### Crystals that contain boron and their calculated elastic constant C11 and longitudinal speed of sound

This table covers 14 crystals that contain boron. For each crystal it gives the elastic constant C11 and longitudinal speed of sound. The values come from calculations with PET-OMat-S, run in UPET.

| crystal | structure | C11 (GPa) | longitudinal speed of sound (km/s) |
|---|---|---|---|
| MoB | I4_1/amd | 494.75 | 7.773 |
| AlBO3 | R-3c | 471.39 | 10.244 |
| Ga3B2N5 | I-4m2 | 433.06 | 8.701 |
| TaVB2 | R-3m | 424.32 | 6.712 |
| CaB6 | Pm-3m | 402.83 | 9.908 |
| TiB | I4_1/amd | 381.05 | 9.521 |
| MnB | I4_1/amd | 379.24 | 8.342 |
| LuBO3 | R-3c | 287.82 | 5.915 |
| InBPN | P3m1 | 223.51 | 6.328 |
| InBPN | R3m | 223.03 | 6.475 |
| BSb | wurtzite | 217.93 | 5.913 |
| Zn3Ge3B2C2 | P-6m2 | 197.63 | 5.191 |
| Sc3BBi | Pm-3m | 182.57 | 5.306 |
| ScBBi2O6 | R3 | 177.54 | 4.062 |

The table shows a tendency. The elastic constant C11 mostly grows with the longitudinal speed of sound. CaB6 and MoB go against this tendency. The longitudinal speed of sound of CaB6 is higher, at 9.908 km/s against 7.773 km/s. Yet its elastic constant C11 is lower, at 402.83 GPa against 494.75 GPa. The highest longitudinal speed of sound belongs to AlBO3. The lowest longitudinal speed of sound belongs to ScBBi2O6.

A calculated result does not prove that a crystal can be made. Some of these crystals exist only on paper.